Overview of effective electron mass and formation energy in crystals of space group Pmn2_1

This page collects the effective electron mass and formation energy of 11 crystals of space group Pmn2_1, as calculated with LDA in CP2K. The mean atomic mass was worked out from the formula of each crystal, not from the calculations.

| crystal | electron mass (mₑ) | mean atomic mass (u) | formation energy (eV/atom) |
|---|---|---|---|
| GaAlSb2 | 0.1 | 85.06 | -0.162 |
| Al2SbAs | 0.3 | 62.66 | -0.326 |
| In2NCl | 0.2 | 69.77 | -0.356 |
| InBN2 | 0.4 | 38.41 | -0.361 |
| In2TeS | 0.2 | 97.32 | -0.429 |
| GaInSeS | 0.2 | 73.89 | -0.561 |
| Bi2PICl2 | 0.5 | 107.79 | -0.589 |
| Al2NCl | 0.3 | 25.86 | -1.074 |
| ScInN2 | 0.4 | 46.95 | -1.101 |
| ScBN2 | 0.8 | 20.95 | -1.619 |
| Ca3MgOF6 | 0.5 | 24.96 | -3.833 |

In this set, Ca3MgOF6 has the lowest formation energy, at -3.833 eV/atom, and GaAlSb2 the highest formation energy, at -0.162 eV/atom. A higher formation energy tends to go with a smaller effective electron mass, although not in every case. Comparing Al2SbAs and In2TeS shows an exception. The formation energy is higher for Al2SbAs (-0.326 eV/atom) than for In2TeS (-0.429 eV/atom). The effective electron mass, however, is larger for Al2SbAs (0.3 mₑ) than for In2TeS (0.2 mₑ). The same happens with InBN2 and GaInSeS: InBN2 has the higher formation energy (-0.361 eV/atom vs -0.561 eV/atom), while its effective electron mass (0.4 mₑ) is larger than that of GaInSeS (0.2 mₑ).